Computed electron affinity, ionisation energy, mean nearest-neighbour distance and net spin moment per atom for sheets that contain nickel

This table collects the electron affinity, ionisation energy, mean nearest-neighbour distance and net spin moment per atom of 11 sheets that contain nickel. Each value was calculated in VASP with PBEsol.

| crystal | electron affinity (eV) | ionisation energy (eV) | mean nearest-neighbour distance (Å) | net moment per atom (μB) |
|---|---|---|---|---|
| NiI2 | 4.9 | 4.998 | 2.68 | 0.67 |
| NiBr2 | 5.2 | 5.748 | 2.50 | 0.67 |
| MnNiCl4 | 5.6 | 5.953 | 2.40 | 1.17 |
| MgNiBr3Cl | 5.4 | 6.164 | 2.48 | 0.33 |
| Zn3NiBr8 | 5.4 | 6.281 | 2.55 | 0.17 |
| NiCl2 | 5.4 | 6.332 | 2.36 | 0.67 |
| MgNiCl4 | 5.6 | 6.722 | 2.39 | 0.33 |
| NiHgCl4 | 5.6 | 6.737 | 2.42 | 0.33 |
| CdNiCl4 | 5.6 | 6.766 | 2.42 | 0.33 |
| NiCl2O8 | 6.4 | 7.783 | 1.50 | 0.18 |
| NiI2O8 | 7.2 | 7.942 | 1.82 | 0.18 |

- The mean nearest-neighbour distance ranges from 1.50 Å for NiCl2O8 to 2.68 Å for NiI2.
- Crystals with a larger electron affinity tend to have a smaller mean nearest-neighbour distance.
- NiHgCl4 and NiCl2 run against this tendency. NiHgCl4 has the larger electron affinity of the two (5.6 eV and 5.4 eV), while its mean nearest-neighbour distance is larger (2.42 Å and 2.36 Å).